Below are the formation energy, volume per atom and Young's modulus of 15 crystals of two elements. They were calculated with rev-vdW-DF2. The program was VASP. Mean atomic mass comes directly from the formula. The calculations do not produce it.

| crystal | structure | formation energy (eV/atom) | volume per atom (Å³) | Young's modulus (GPa) | mean atomic mass (u) |
|---|---|---|---|---|---|
| BN | zinc blende | -1.3727 | 5.92 | 864.1 | 12.41 |
| SiC | wurtzite | -0.2814 | 10.45 | 433.1 | 20.05 |
| AlN | wurtzite | -1.5972 | 10.54 | 304.9 | 20.49 |
| PdO2 | CdI2 type | -0.5235 | 11.41 | 115.0 | 46.14 |
| NiPd3 | Cu3Au type | 0.0331 | 13.99 | 165.1 | 94.49 |
| FeCl2 | R-3m | -0.8427 | 20.40 | 36.5 | 42.25 |
| TiSe2 | P6_3/mmc | -1.0237 | 21.97 | 43.5 | 68.60 |
| GaP | P-6m2 | 0.0408 | 23.30 | 57.6 | 50.35 |
| HgS | Pnma | -0.1748 | 24.79 | 27.8 | 116.33 |
| SnS | NiAs type | -0.4824 | 24.87 | 55.3 | 75.38 |
| MoTe2 | P6_3/mmc | -0.2561 | 25.35 | 73.7 | 117.05 |
| SnSe | Pnma | -0.4728 | 27.35 | 45.7 | 98.84 |
| CdSe | wurtzite | -0.5596 | 29.14 | 36.5 | 95.69 |
| PbSe | NiAs type | -0.5196 | 29.71 | 60.0 | 143.09 |
| TlI | Cmcm | -0.8648 | 38.96 | 19.3 | 165.64 |

The table shows a tendency. The Young's modulus mostly falls as the volume per atom grows. Compare PbSe with FeCl2. The volume per atom is larger for PbSe (29.71 Å³ against 20.40 Å³). The Young's modulus is higher for PbSe (60.0 GPa against 36.5 GPa). This runs against the tendency.

Another counterexample involves MoTe2 and TiSe2. Of the two, MoTe2 has the larger volume per atom: 25.35 Å³, while TiSe2 has 21.97 Å³. Still, MoTe2 has a Young's modulus of 73.7 GPa, which is higher than the 43.5 GPa of TiSe2. No crystal in the table has a Young's modulus above that of BN, which is 864.1 GPa. None has a Young's modulus below that of TlI, which is 19.3 GPa.